## Data set on crystals that contain copper: density and mean nearest-neighbour distance

This section reports the density and mean nearest-neighbour distance of 10 crystals that contain copper. The values were calculated with SIESTA, using LDA.

```
crystal               density (g/cm³)  mean nearest-neighbour distance (Å)
In2CuAg (P-6m2)                   9.3                               2.7495
HfCu (CsCl type)                 12.9                               2.7272
CuPd5Sn6 (P-3m1)                  9.5                               2.6749
CuI (P3m1)                        6.4                               2.5869
CoCuTe4 (P2_1/c)                  8.3                               2.5445
In2CuAuTe2Se2 (C2)                6.7                               2.5240
Ni5CuSn6 (P-3m1)                  9.0                               2.5190
Cu2S (P4_32_12)                   6.4                               2.2574
Co2CuS4 (spinel)                  5.1                               2.2117
Ca3Cu2Cl2O4 (I4/mmm)              4.3                               2.2014
```

When the crystals are compared in pairs, the one with the larger mean nearest-neighbour distance usually also has the higher density. This does not hold for CuI compared with Ni5CuSn6. With a larger mean nearest-neighbour distance, 2.5869 Å versus 2.5190 Å, CuI nonetheless has a lower density, 6.4 g/cm³ versus 9.0 g/cm³. The mean nearest-neighbour distances range from 2.2014 Å for Ca3Cu2Cl2O4 to 2.7495 Å for In2CuAg.